For this part of the report we calculated the mean nearest-neighbour distance and density of 19 crystals of space group P3m1 using PBEsol in GPAW, and the results are collected in the table. The mean atomic mass column is simply worked out from each formula.

```
crystal       mean nearest-neighbour distance (Å)  mean atomic mass (u)  density (g/cm³)
Re7W3                                       2.717                185.50             20.6
BiSbTe                                      3.029                152.78              7.9
HgCdTe2                                     2.809                142.05              6.9
Al2Cu2Ag2Au3                                2.634                109.75             11.9
CdHg3S4                                     2.542                105.30              6.9
Ta4Ge2SnC3                                  2.170                102.38             10.1
CuPdSn2                                     2.645                101.85              8.9
Ge5Sn                                       2.489                 80.31              5.4
SrZn2SbP                                    2.634                 74.22              5.3
Zr4Hf2B5C                                   2.385                 65.66              7.9
ZrTiWN3                                     2.149                 60.83              9.8
AlIn2AsN2                                   2.101                 59.93              5.9
Mg3HgSeS3                                   2.478                 56.08              3.9
NbVN                                        2.049                 52.62              7.3
Mg4TeSe2S                                   2.553                 51.85              3.2
Si5Ge2Sn                                    2.407                 50.55              3.8
TaSi5SnC5                                   1.957                 41.68              5.5
ScAlN2                                      1.943                 24.99              3.4
CaAlSiH                                     2.092                 24.04              2.4
```

The mean nearest-neighbour distance ranges from 1.943 Å for ScAlN2 up to 3.029 Å for BiSbTe. In general, the mean nearest-neighbour distance and the mean atomic mass go up together, although not in every case. Mg4TeSe2S and Ta4Ge2SnC3 depart from this pattern. The mean nearest-neighbour distance is larger for Mg4TeSe2S (2.553 Å) than for Ta4Ge2SnC3 (2.170 Å), yet the mean atomic mass of Mg4TeSe2S, at 51.85 u, is lower than the 102.38 u found for Ta4Ge2SnC3. The same thing happens with Si5Ge2Sn and AlIn2AsN2. Even though Si5Ge2Sn has the larger mean nearest-neighbour distance, at 2.407 Å versus 2.101 Å, its mean atomic mass is lower: 50.55 u for Si5Ge2Sn and 59.93 u for AlIn2AsN2.